Calculated bulk modulus and density of states near the Fermi level of crystals that contain nitrogen

Calculated values of bulk modulus and density of states near the Fermi level follow for 14 crystals that contain nitrogen. Method: PBEsol. Program: Quantum ESPRESSO.

```
crystal             bulk modulus (GPa)  DOS within 0.2 eV of the Fermi level (states/eV per atom)
TaV2N3 (R32)                    356.10                                                      0.112
TiTaCN (P4/mmm)                 322.72                                                      0.340
ZrMoN2 (P4/mmm)                 306.37                                                      0.627
HfN (rock salt)                 291.94                                                      0.302
Hf2NbCN2 (I4mm)                 288.81                                                      0.292
Ti4C3N (Pm-3m)                  277.39                                                      0.221
Hf3CuN4 (Pm-3m)                 274.24                                                      0.287
Zr3HfCN3 (Pm-3m)                267.03                                                      0.281
Zr3CN2 (P-3m1)                  256.33                                                      0.302
Zr2CN (P4/mmm)                  253.94                                                      0.250
MgZr2BrN3 (P4/mmm)              146.70                                                      0.182
CdGeN2 (P3m1)                   129.32                                                      0.122
GaCd3N (Pm-3m)                   74.17                                                      0.590
La3ScN (Pm-3m)                   61.30                                                      1.065
```

TaV2N3 has the highest bulk modulus in the table, at 356.10 GPa, and La3ScN the lowest, at 61.30 GPa. In this set, the bulk modulus does not follow the density of states near the Fermi level in any clear way.